Listed below are 13 crystals of space group Imm2 together with their density and mean nearest-neighbour distance. These quantities were computed with r2SCAN, and the calculations were run in GPAW. The column for mean atomic mass is derived from the composition of each crystal rather than from the calculations.

```
crystal	density (g/cm³)	mean atomic mass (u)	mean nearest-neighbour distance (Å)
TaNbTeC	10.45	103	2.439
Hf2SiC	11.26	99	2.249
BiP3Te4Se2	6.28	97	2.786
Pd3PtSiGe3	10.22	95	2.519
In3As2N	6.02	85	2.335
TiNbMo2	8.46	83	2.710
NiCuRu	10.31	74	2.532
ZrSnPb2O6	8.42	72	2.096
ZrHf2Ti2N5	9.29	61	2.204
BaSrZr2O6	5.81	50	2.204
YScInN3	6.24	48	2.298
BaSrTi2O6	5.51	42	2.068
NaLiC2	1.47	13	1.830
```

The mean nearest-neighbour distance and the mean atomic mass vary largely in the same direction: a larger mean nearest-neighbour distance usually coincides with a higher mean atomic mass. NiCuRu and Hf2SiC do not follow the tendency. The mean nearest-neighbour distance is 2.532 Å for NiCuRu and 2.249 Å for Hf2SiC, so larger for NiCuRu, while the mean atomic mass of NiCuRu (74 u) is lower than that of Hf2SiC (99 u). With mean nearest-neighbour distances of 2.335 Å and 2.298 Å, In3As2N and YScInN3 are nearly alike in this respect. Their mean atomic masses, however, are 85 u and 48 u respectively. The largest mean nearest-neighbour distance in the table belongs to BiP3Te4Se2, with 2.786 Å. The smallest mean nearest-neighbour distance is that of NaLiC2, with 1.830 Å.